Here we collect calculated band gaps for 9 crystals that contain sulfur. The calculations used HSEsol and were run in VASP. Before these calculations, the structures were relaxed with a different method, r2SCAN. The mean atomic mass is included for reference. It is fixed by the formula, not computed.

```json
[
  {"crystal": "Sn4PbTe3S2 (I4mm)", "mean atomic mass (u)": 113, "band gap (eV)": 0.3},
  {"crystal": "ZnHgTeS (R3m)", "mean atomic mass (u)": 106, "band gap (eV)": 0.5},
  {"crystal": "CdSn4Te3S2 (I4mm)", "mean atomic mass (u)": 103, "band gap (eV)": 0.0},
  {"crystal": "ZnBiS (Pnma)", "mean atomic mass (u)": 102, "band gap (eV)": 0.0},
  {"crystal": "HfTiSn2S8 (C2/m)", "mean atomic mass (u)": 60, "band gap (eV)": 0.9},
  {"crystal": "MnCu2GeS4 (Pmn2_1)", "mean atomic mass (u)": 48, "band gap (eV)": 1.8},
  {"crystal": "MnCu2SiS4 (Pmn2_1)", "mean atomic mass (u)": 42, "band gap (eV)": 2.4},
  {"crystal": "Ca6Si2SO (C2/m)", "mean atomic mass (u)": 34, "band gap (eV)": 1.1},
  {"crystal": "MgS (wurtzite)", "mean atomic mass (u)": 28, "band gap (eV)": 4.4}
]
```

If we separate out the 3 crystals that contain tellurium, their mean band gap comes to 0.3 eV, against 1.8 eV for the rest. The band gap and the mean atomic mass tend to move in opposite directions here: a larger band gap usually comes with a lower mean atomic mass. ZnHgTeS and ZnBiS go against this trend. ZnHgTeS has the larger band gap of the two (0.5 eV against 0.0 eV), yet its mean atomic mass (106 u) is higher than that of ZnBiS (102 u).

Keep in mind that these calculations say nothing about whether each crystal can be made. Some of them are known only from calculations.